# Table: effective hole mass and band gap of crystals that contain indium

Entries: 20 crystals that contain indium. Columns: effective hole mass and band gap, as calculated with mBJ in VASP. These calculations use structures previously relaxed with r2SCAN. Mean atomic mass comes from the formula alone, not from the calculations.

```
crystal             mean atomic mass (u)  hole mass (mₑ)  band gap (eV)
Sc3Al2InN6 (Cm)                     32.3             0.8           2.05
Sc3InO6 (Cm)                        34.6             3.0           5.01
InBO3 (R-3c)                        34.7             1.8           4.94
Sc5InN6 (Cm)                        35.3             0.6           2.11
VInO4 (Cmmm)                        38.3             2.2           1.60
InTlB2O6 (R-3)                      43.7             1.7           3.15
LuAl2InO6 (R3)                      44.0             2.8           4.76
NbInO4 (Cmmm)                       45.3             2.2           3.09
Ga5InN6 (R3)                        45.6             0.5           2.51
YScInN3 (Cm)                        48.5             0.6           1.93
AlGaIn3N5 (R3m)                     51.1             0.5           1.22
Sr2TaInO6 (Fm-3m)                   56.7             1.5           5.59
AlIn2P3 (Imm2)                      58.3             0.3           2.20
In2TeS4 (I4/m)                      69.4             2.8           2.16
InTlTeS4 (I-4)                      82.1             2.3           1.50
Al2GaInSb4 (P-42m)                  90.7             0.2           0.91
InTlS2 (I222)                       95.8             0.6           0.99
InAlSb2 (R3m)                       96.3             0.2           1.00
Ga3InSb4 (P-43m)                   101.4             0.1           0.50
Ga2InSb3 (Imm2)                    103.3             0.1           0.51
```

The band gap of AlIn2P3 is 2.20 eV, that of In2TeS4 is 2.16 eV, nearly the same. The effective hole mass is 0.3 mₑ for AlIn2P3 but 2.8 mₑ for In2TeS4. In most cases a larger band gap comes with a larger effective hole mass. The comparison between Ga5InN6 and InTlTeS4 breaks the pattern. The band gap is 2.51 eV for Ga5InN6 and 1.50 eV for InTlTeS4, but the effective hole mass of Ga5InN6, 0.5 mₑ, is smaller than the 2.3 mₑ found for InTlTeS4. A further exception: Sr2TaInO6 has the larger band gap (5.59 eV against 2.16 eV), yet its effective hole mass is smaller than that of In2TeS4 (1.5 mₑ against 2.8 mₑ). Crystals that contain oxygen, 7 in all, show a mean effective hole mass of 2.2 mₑ. For the others the mean is 0.7 mₑ.